## Computed values for crystals that contain oxygen: formation energy and volume per atom

The following data cover 16 crystals that contain oxygen. Their formation energy and volume per atom were calculated with PBE+U, using VASP.

```
crystal      structure  formation energy (eV/atom)  volume per atom (Å³)
Nb2Ni2O7      I4_1/amd                      -2.121                 12.37
La2V2O7         I4_1/a                      -3.172                 12.95
NbVO5             Pnma                      -2.720                 17.34
CsFe2P6O18          Cm                      -2.537                 15.76
Ba3GaCoO6         R-3c                      -2.472                 14.75
CaCr3NiO8         R-3m                      -2.093                 12.97
SrMn2B2O6        I-42m                      -2.655                 13.99
Cr2RuO6       P4_2/mnm                      -1.895                 10.53
NaMn2O4           Pnma                      -1.987                 10.64
CoSnO3             R-3                      -1.750                 11.79
SrMnC2O6          R-3m                      -2.297                 12.71
Mn4ZnFe3O12        R-3                      -1.677                 10.48
V2AlInO8         P-3m1                      -2.420                 13.00
Ba2VAuO6        I4/mmm                      -2.214                 13.90
SrCr2B2O7           C2                      -2.588                 15.00
NaTi6Mn2O13        R-3                      -3.000                 11.83
```

The volume per atom ranges from 10.48 Å³ for Mn4ZnFe3O12 to 17.34 Å³ for NbVO5. Crystals with a higher formation energy tend to have a smaller volume per atom. The tendency does not hold for Ba2VAuO6 and NaTi6Mn2O13. Here the crystal with the higher formation energy, Ba2VAuO6 (-2.214 eV/atom against -3.000 eV/atom), has the larger volume per atom (13.90 Å³ against 11.83 Å³). Another exception is found for CsFe2P6O18 and La2V2O7. Of the two, CsFe2P6O18 has the higher formation energy, at -2.537 eV/atom against -3.172 eV/atom, but its volume per atom (15.76 Å³) is larger than that of La2V2O7 (12.95 Å³). The mean volume per atom is 11.93 Å³ for the 5 crystals that contain manganese and 13.67 Å³ for the remainder.